### The volume per atom and maximum atomic spin moment of crystals that contain thallium

The table below lists the volume per atom and maximum atomic spin moment of 9 crystals that contain thallium, calculated with PBE+U in VASP 6.6.1.

| crystal | structure | volume per atom (Å³) | max. spin moment of an atom (μB) |
|---|---|---|---|
| VTlCdO4 | Cmcm | 16.0 | 0.0 |
| VInTlO4 | P-3m1 | 17.1 | 0.0 |
| TlNi2PbF9 | C2/c | 14.0 | 1.8 |
| Be3TlNiF9 | P-6c2 | 13.7 | 1.9 |
| TlCoAsO4 | C2/c | 18.2 | 2.7 |
| Zn3CrTlO6 | R3m | 12.8 | 3.0 |
| SrMnTlO3 | Cmce | 16.9 | 3.9 |
| Ca2Tl2FeO6 | Cmce | 14.5 | 4.2 |
| VMnTl2F7 | Imma | 17.0 | 4.7 |

No clear trend connects the volume per atom with the maximum atomic spin moment among these crystals. The maximum atomic spin moment of VInTlO4 is 0.0 μB and that of VMnTl2F7 is 4.7 μB, a clear difference, even though their volume per atom is nearly equal at 17.1 Å³ and 17.0 Å³.